Below are 6 crystals that contain molybdenum with their band gap and effective electron mass. The values come from calculations with PBEsol, run in CP2K. The crystal structures were relaxed beforehand with a different method, rev-vdW-DF2. The mean atomic mass is not a calculated result. It follows from the formula.

```
crystal    structure  band gap (eV)  electron mass (mₑ)  mean atomic mass (u)
WMoTe4         P-6m2           0.69                0.44                131.70
WMoTe3Se          Pm           0.81                0.53                123.59
WMo3Te5S3         Pm           0.75                0.67                100.49
WMoO4          P-6m2           0.45                0.62                 57.30
WMoO6         Pmc2_1           1.25                0.78                 46.97
WMo3O12           Pm           1.23                0.85                 41.48
```

The band gap ranges from 0.45 eV for WMoO4 to 1.25 eV for WMoO6. The effective electron mass and the band gap tend to rise together. A larger effective electron mass mostly goes with a larger band gap. One exception is WMo3Te5S3. It has a larger effective electron mass than WMoTe3Se (0.67 mₑ against 0.53 mₑ), but a smaller band gap (0.75 eV against 0.81 eV).